## Table of mean nearest-neighbour distance and minimum direct gap for crystals of space group P2_1/m that contain oxygen

For 9 crystals of space group P2_1/m that contain oxygen, the mean nearest-neighbour distance and minimum direct gap were calculated at the r2SCAN+rVV10 level using the unnamed plane-wave code. The results are collected in the following table.

```
crystal  mean nearest-neighbour distance (Å)  minimum direct gap (eV)
CdSnO2                                 2.109                     1.26
ZnSnO2                                 2.026                     1.73
TaVO5                                  1.785                     2.11
MgSnO2                                 2.025                     2.65
WMoO6                                  1.768                     2.71
MoO3                                   1.755                     3.20
PbSeO3                                 1.861                     3.47
SrSeO3                                 1.882                     4.17
Y2Si2O7                                1.723                     6.04
```

As a rule, though not without exception, a crystal with a larger mean nearest-neighbour distance has a smaller minimum direct gap. The trend does not hold for every pair. SrSeO3 has the larger mean nearest-neighbour distance (1.882 Å against 1.768 Å), yet its minimum direct gap is larger than that of WMoO6 (4.17 eV against 2.71 eV). The largest mean nearest-neighbour distance in the table belongs to CdSnO2, with 2.109 Å. The smallest belongs to Y2Si2O7, with 1.723 Å.